We calculated minimum direct gaps for 13 crystals of space group P3m1 that contain nitrogen. The method was r2SCAN. The program was VASP 6.6.1. The results are listed below. The input structures had been relaxed with PBE. Unlike the other columns, the mean atomic mass needs no calculation. It is fixed by the formula.

```json
[
  {"crystal": "ScAlInN3", "mean atomic mass (u)": 38.1, "minimum direct gap (eV)": 2.00},
  {"crystal": "AlBN2", "mean atomic mass (u)": 16.5, "minimum direct gap (eV)": 5.42},
  {"crystal": "YScN2", "mean atomic mass (u)": 40.5, "minimum direct gap (eV)": 1.09},
  {"crystal": "Y3GaN4", "mean atomic mass (u)": 49.1, "minimum direct gap (eV)": 1.54},
  {"crystal": "AlB5N6", "mean atomic mass (u)": 13.8, "minimum direct gap (eV)": 5.22},
  {"crystal": "ScAlGa4N6", "mean atomic mass (u)": 36.2, "minimum direct gap (eV)": 2.62},
  {"crystal": "Y2Sc3AlN6", "mean atomic mass (u)": 35.3, "minimum direct gap (eV)": 2.01},
  {"crystal": "AlGa2N3", "mean atomic mass (u)": 34.7, "minimum direct gap (eV)": 2.61},
  {"crystal": "YGaBN3", "mean atomic mass (u)": 35.2, "minimum direct gap (eV)": 1.54},
  {"crystal": "ScAl2InN4", "mean atomic mass (u)": 33.7, "minimum direct gap (eV)": 2.00},
  {"crystal": "ScGaBN3", "mean atomic mass (u)": 27.9, "minimum direct gap (eV)": 2.64},
  {"crystal": "AlIn3N4", "mean atomic mass (u)": 53.4, "minimum direct gap (eV)": 0.50},
  {"crystal": "ScAlGa2N4", "mean atomic mass (u)": 33.4, "minimum direct gap (eV)": 2.77}
]
```

Crystals with a larger minimum direct gap mostly have a lower mean atomic mass. Compare ScAlGa4N6 with ScAl2InN4. The minimum direct gap of ScAlGa4N6, 2.62 eV, is larger than the 2.00 eV of ScAl2InN4. The mean atomic mass of ScAlGa4N6, 36.2 u, is higher than the 33.7 u of ScAl2InN4. This goes against the tendency. The mean minimum direct gap is 3.71 eV for the 4 crystals that contain boron. For the remaining crystals it is 1.90 eV.